For 12 crystals of three elements we have calculated the density of states near the Fermi level and Fermi velocity with TPSS, using VASP 6.6.1, and the results are collected in the following table. A word on the structures: they were relaxed with r2SCAN before the calculations reported here. One column stands apart: the mean atomic mass is fixed by the formula and is not a result of the calculations.

```
crystal	structure	DOS within 0.2 eV of the Fermi level (states/eV per atom)	mean Fermi velocity (×10⁵ m/s)	mean atomic mass (u)
LaInN2	P4/mmm	0.3	2.8	70
CoPtO2	R-3m	0.2	6.5	72
TiWC	P3m1	0.3	2.2	81
TiIn2Ag	P3m1	0.8	2.6	96
TaNbAs2	R-3m	0.9	4.9	106
W2SiGe	Pmmm	0.7	6.4	117
Cd2BiCl	R3m	0.2	3.7	117
Pt2SeO	P4/mmm	0.6	7.2	121
InAuPd2	P4/mmm	0.2	6.3	131
InAg2Au	P4/mmm	0.3	12.2	132
AlInBi2	Amm2	0.4	8.9	140
Pt2TeSe	P4/mmm	0.5	10.5	149
```

Of all the crystals in the table, InAg2Au has the highest Fermi velocity, 12.2 ×10⁵ m/s, and TiWC the lowest, 2.2 ×10⁵ m/s. On the whole, the mean atomic mass is higher where the Fermi velocity is higher. This is a tendency, not a strict law.

CoPtO2 is an exception: its Fermi velocity is higher than that of Cd2BiCl (6.5 ×10⁵ m/s against 3.7 ×10⁵ m/s), yet its mean atomic mass is lower, 72 u against 117 u. In Fermi velocity, CoPtO2 and W2SiGe are almost alike, at 6.5 ×10⁵ m/s and 6.4 ×10⁵ m/s. In mean atomic mass they are not: CoPtO2 has 72 u, W2SiGe has 117 u.